# Point defects in crystals that contain aluminium, substitution energy, change in volume per atom and distance to the site's neighbours from calculation

For 7 point defects in crystals that contain aluminium, substitution energy, change in volume per atom and distance to the site's neighbours were computed at the MACE-MPA-0 level using MACE and are summarized in the table.

```
crystal,crystal structure,defect,substitution energy (eV),change in volume (%),mean distance to neighbours (Å)
Al2GaIn2N5,R3m,"Mg-doped, cell of 30 atoms",-1.05,-1.5,2.06
Al2Cu,antifluorite,"Fe-doped, cell of 24 atoms",0.19,-0.3,2.43
Mn3Al10,P6_3/mmc,"Ga-doped, cell of 26 atoms",0.27,0.2,2.82
Al5Ni2,P6_3/mmc,"Fe-doped, cell of 28 atoms",0.29,0.2,2.42
Al5Cu,Cmmm,"Li-doped, cell of 36 atoms",-0.10,0.9,2.82
AlMoB,Cmcm,"N-doped, cell of 30 atoms",2.57,1.1,1.98
Al2O3,R-3c,"Zr-doped, cell of 40 atoms",1.24,3.2,2.10
```

A higher substitution energy is mostly accompanied by a larger change in volume per atom. Compared with Li-doped Al5Cu, Ga-doped Mn3Al10 has a higher substitution energy (0.27 eV against -0.10 eV), while its change in volume per atom is smaller (0.2 % against 0.9 %). The highest substitution energy is found for N-doped AlMoB, the lowest substitution energy for Mg-doped Al2GaIn2N5. All defects are neutral, and their energies refer to exchange of atoms with the pure elements.